Results for point defects in crystals that contain chromium: maximum atomic spin moment and maximum gap near the Fermi level

This entry records maximum atomic spin moment and maximum gap near the Fermi level of 14 point defects in crystals that contain chromium. The values were calculated with r2SCAN, using VASP 6.6.1. Before these calculations, the structures had been relaxed with PBEsol.

```
crystal	crystal structure	defect	max. spin moment of an atom (μB)	max. gap near the Fermi level (eV)
CrH12IN4Cl2	C2/m	I-on-Cl antisite, cell of 40 atoms	2.954	2.6
NaLiCrO4	Cmcm	Ta-doped, cell of 28 atoms	0.259	2.6
Li3CrO4	Pmn2_1	Li vacancy (site 2 of 2), cell of 31 atoms	0.794	2.5
CrF3	R-3c	12.5% Zn	2.846	2.0
CuCrO2	C2/m	Sc-doped, cell of 32 atoms	2.818	1.9
ZnCr2O4	spinel	Zn vacancy, cell of 27 atoms	2.754	1.6
NaCrS2	R-3m	Ni-doped, cell of 28 atoms	3.013	0.8
CrAuS2	R-3m	C interstitial, cell of 33 atoms	2.962	0.8
MnCrO4	P2_1/m	12.5% N	2.868	0.6
MgCr2O4	I4_1/amd	Cr-on-Mg antisite, cell of 28 atoms	3.473	0.5
CrFeO3	R-3	Pt-doped, cell of 40 atoms	3.957	0.5
Cr2CoO4	spinel	Cr-on-Co antisite, cell of 28 atoms	3.506	0.5
CrCuS2	R3m	S-on-Cu antisite, +3% biaxial strain in the (0001) plane, cell of 28 atoms	3.050	0.3
HfCrCuSe4	P2/m	Cu-on-Cr antisite, cell of 28 atoms	3.083	0.2
```

Where the maximum atomic spin moment was larger, the maximum gap near the Fermi level was mostly smaller. The comparison of the I-on-Cl antisite in CrH12IN4Cl2 with the Zn vacancy in ZnCr2O4 ran the other way. With 2.954 μB against 2.754 μB, the I-on-Cl antisite in CrH12IN4Cl2 had the larger maximum atomic spin moment, yet its maximum gap near the Fermi level of 2.6 eV was larger than the 1.6 eV of the Zn vacancy in ZnCr2O4.